**Computed distance to the site's neighbours and density of states near the Fermi level of point defects in crystals that contain tin**

Below are the distance to the site's neighbours and density of states near the Fermi level of 10 point defects in crystals that contain tin. All values were calculated at the PBE+D3(BJ) level with the unnamed code.

```
crystal     crystal structure                                          defect  mean distance to neighbours (Å)  DOS within 0.4 eV of the Fermi level (states/eV per atom)
HfNbSnS6                 P3m1                      Se-doped, cell of 36 atoms                             2.64                                                        0.2
ZrSnSe2S2                P2/m                      As-doped, cell of 24 atoms                             2.75                                                        0.2
TaSnSe2S2                  Pm                       P-doped, cell of 24 atoms                             2.57                                                        0.3
SnO                    P4/nmm  5% H, −0.75% biaxial strain in the (001) plane                             2.29                                                        0.1
WMo2SnTe8                  Pm                       P-doped, cell of 24 atoms                             2.45                                                        0.5
NbSn2Se2S4               P3m1                      As-doped, cell of 36 atoms                             2.70                                                        0.3
ZrTi2SnTe8               P2/m                      In-doped, cell of 48 atoms                             2.96                                                        0.5
TaSnSe4                 P-3m1                      Bi-doped, cell of 24 atoms                             2.83                                                        0.2
TiSnS4                   P2/m                      Ga-doped, cell of 24 atoms                             2.48                                                        0.2
NbSnSeS3                 P3m1                       W-doped, cell of 24 atoms                             2.49                                                        0.3
```

In this set of crystals, the density of states near the Fermi level and the distance to the site's neighbours do not appear to be related in any clear way. At the upper end of the distance to the site's neighbours values is In-doped ZrTi2SnTe8 with 2.96 Å. At the lower end is SnO with 5% H with 2.29 Å.